In this section we turn to 14 crystals that contain rhodium, whose bulk modulus and mean nearest-neighbour distance were calculated with PET-OMat-S using UPET and are set out in the table below.

| crystal | bulk modulus (GPa) | mean nearest-neighbour distance (Å) |
|---|---|---|
| AlAgPtRh (Pmmm) | 173.77 | 2.7183 |
| CuRh (WC type) | 184.67 | 2.6523 |
| AlFePtRh (Pmmm) | 183.11 | 2.6414 |
| MnRhBiAs (P3m1) | 72.89 | 2.6005 |
| Fe5CoPd3Rh (P4mm) | 151.85 | 2.5979 |
| Al3PtRhRu (P4mm) | 190.33 | 2.5860 |
| Al4Ni2AgRh (P4/mmm) | 145.85 | 2.5798 |
| CoRhRu (I4mm) | 216.07 | 2.5704 |
| MnCrCoRh (P4/mmm) | 197.47 | 2.5427 |
| Ni3RhRu (Cm) | 224.04 | 2.5335 |
| Co3Ni2CuRh2 (Fmm2) | 179.94 | 2.5299 |
| CoRh (P3m1) | 205.47 | 2.5248 |
| Co2AgRh (P3m1) | 159.65 | 2.5207 |
| Al4CoNi2Rh (Imma) | 165.51 | 2.5095 |

In this table the mean nearest-neighbour distance does not follow the bulk modulus in any evident manner. Grouping the crystals shows a mean bulk modulus of 210.15 GPa for the 3 that contain ruthenium, set against 165.47 GPa for all the others. The highest bulk modulus in the table belongs to Ni3RhRu and the lowest to MnRhBiAs, the two values being 224.04 GPa and 72.89 GPa.

The calculations leave open whether all of the crystals considered can be made, and a number of them exist only on paper.